The table below lists the ionisation energy, band gap and electron affinity of 10 single layers, all calculated with optB86b-vdW in VASP. The geometries come from an earlier relaxation with PBE.

```
crystal    ionisation energy (eV)  band gap (eV)  electron affinity (eV)
WS2                         5.878           1.82                    4.06
SiPS3                       5.616           1.50                    4.12
PbPS3                       6.252           2.05                    4.20
WMoS4                       6.001           1.72                    4.28
MoS2                        6.112           1.68                    4.43
Sb2TeSe2                    5.682           0.75                    4.93
BiSbTeSe2                   5.813           0.82                    5.00
Hf3SeS5                     6.271           1.06                    5.21
BiSbSe3                     5.884           0.64                    5.25
HfTiS4                      6.242           0.46                    5.78
```

Of all entries, HfTiS4 has the largest electron affinity at 5.78 eV, and WS2 has the smallest electron affinity at 4.06 eV. In most cases, the crystals with a larger electron affinity show a smaller band gap. Exceptions exist. For WMoS4, the electron affinity is 4.28 eV and the band gap 1.72 eV, for SiPS3 they are 4.12 eV and 1.50 eV, so the electron affinity of WMoS4 is larger while its band gap is larger. Hf3SeS5 also breaks the pattern relative to Sb2TeSe2. With 5.21 eV, its electron affinity is larger than the 4.93 eV of Sb2TeSe2, while its band gap is larger, at 1.06 eV compared with 0.75 eV. On average, the electron affinity is 5.10 eV for the 4 crystals that contain selenium, and 4.48 eV for the others.